Crystals that contain phosphorus: mean nearest-neighbour distance and maximum zone-centre phonon frequency without LO shift

This entry collects 12 crystals that contain phosphorus. For each one I list the mean nearest-neighbour distance and maximum zone-centre phonon frequency without LO shift, calculated in UPET at the PET-OMat-S level.

```
crystal    structure  mean nearest-neighbour distance (Å)  max. phonon at Γ, no LO shift (cm⁻¹)
NaLi2P       Heusler                                2.704                                 339.1
AlGaAuP3        P3m1                                2.382                                 426.6
In4BAs2P3        R3m                                2.444                                 597.4
Au4SiPbP4       Amm2                                2.370                                 503.7
NiAgP           Pnma                                2.430                                 318.9
In6AsP5         Pmm2                                2.587                                 319.7
SiGe2P4       P2_1/m                                2.309                                 471.3
AlGa2Sb2P       Imm2                                2.558                                 360.1
Rb6SbPTe8       Amm2                                3.005                                 336.3
SrSn2P2        P-3m1                                2.759                                 257.5
Al2In3P4N        R3m                                2.365                                 495.1
SnPN3           Amm2                                1.732                                1057.2
```

- Crystals with a larger mean nearest-neighbour distance mostly have a lower maximum zone-centre phonon frequency without LO shift, though not in every case.
- Compare NaLi2P and NiAgP. The mean nearest-neighbour distance of NaLi2P is larger (2.704 Å against 2.430 Å), and still its maximum zone-centre phonon frequency without LO shift is higher (339.1 cm⁻¹ against 318.9 cm⁻¹).
- Of all rows, SnPN3 shows the highest maximum zone-centre phonon frequency without LO shift, at 1057.2 cm⁻¹. The lowest maximum zone-centre phonon frequency without LO shift belongs to SrSn2P2, at 257.5 cm⁻¹.